# Computed ionisation energy and mean nearest-neighbour distance in a set of films with (001) faces that contain oxygen

This table holds calculated ionisation energy and mean nearest-neighbour distance for 18 films with (001) faces that contain oxygen. The method was PBE, and the program VASP.

```
crystal       crystal structure    film  ionisation energy (eV)  mean nearest-neighbour distance (Å)
Ba2TiO4(001)             I4/mmm  20.2 Å                   3.182                                 2.23
Ba2SnO4(001)             I4/mmm  13.4 Å                   3.651                                 2.28
BaO2(001)                I4/mmm  13.8 Å                   4.401                                 1.90
NaBiO2(001)                C2/c   4.8 Å                   4.755                                 2.15
MgO(001)              rock salt  10.6 Å                   5.230                                 2.12
LaLuO3(001)                Pnma   5.8 Å                   5.241                                 2.17
HfO2(001)                rutile  11.3 Å                   5.463                                 2.02
MgHf2O5(001)               Cmcm   5.2 Å                   5.488                                 1.94
Li2CO3(001)                C2/c   8.7 Å                   6.017                                 1.50
MgTiO3(001)                C2/m   5.9 Å                   6.667                                 1.91
ScTaO4(001)                P2/c  10.3 Å                   6.698                                 1.94
BaWO4(001)               I4_1/a  12.9 Å                   6.923                                 1.97
MgWO4(001)                 P2/c   7.5 Å                   6.929                                 1.86
SiGeO4(001)              P2_1/c   9.4 Å                   7.117                                 1.74
KClO4(001)                 Pnma   3.7 Å                   7.263                                 1.70
ZrSiO4(001)              I4_1/a  10.6 Å                   7.363                                 1.74
ZnSnO3(001)                C2/m  12.0 Å                   7.641                                 1.97
ZnP2O6(001)                C2/c   4.7 Å                   8.264                                 1.57
```

The ionisation energy ranges from 3.182 eV for Ba2TiO4(001) to 8.264 eV for ZnP2O6(001). A larger mean nearest-neighbour distance mostly goes together with a lower ionisation energy in this table. An exception is found in ZnSnO3(001) and Li2CO3(001): the mean nearest-neighbour distance of ZnSnO3(001) is larger (1.97 Å against 1.50 Å), but its ionisation energy of 7.641 eV is higher than the 6.017 eV of Li2CO3(001). A nearly equal mean nearest-neighbour distance (1.90 Å for BaO2(001), 1.91 Å for MgTiO3(001)) does not bring an equal ionisation energy here: the values are 4.401 eV and 6.667 eV.